Crystals of three elements compared by shear modulus and density

Each row of the table belongs to one of 10 crystals of three elements and shows its shear modulus and density, as SevenNet calculates them with SevenNet-l3i5.

```
crystal                shear modulus (GPa)  density (g/cm³)
Mg2Hg3S5 (Imm2)                         15            5.281
HgGeH6 (Fm-3m)                          19            5.005
LiPd2Ge (Heusler)                       20            8.602
RuMoSi (half-Heusler)                   22            7.747
Zr6P5C (C2/m)                           55            5.606
HfPtSi (Pnma)                           56           13.650
Mn2Ni9Pt (Cmmm)                         69           10.097
CoNiB2 (Pmn2_1)                         86            7.278
CoNiRu (I4mm)                           91           10.315
TaNbN2 (Ama2)                          189           11.363
```

Of all entries, TaNbN2 has the highest shear modulus, at 189 GPa, and Mg2Hg3S5 the lowest shear modulus, at 15 GPa. The shear modulus and the density tend to rise together: a higher shear modulus usually comes with a higher density.

Compare Zr6P5C with LiPd2Ge: the shear modulus is 55 GPa for Zr6P5C and 20 GPa for LiPd2Ge, while the density is 5.606 g/cm³ and 8.602 g/cm³. So the crystal with the higher shear modulus here has the lower density. A similar shear modulus, 55 GPa for Zr6P5C and 56 GPa for HfPtSi, does not bring a similar density. The values are 5.606 g/cm³ and 13.650 g/cm³.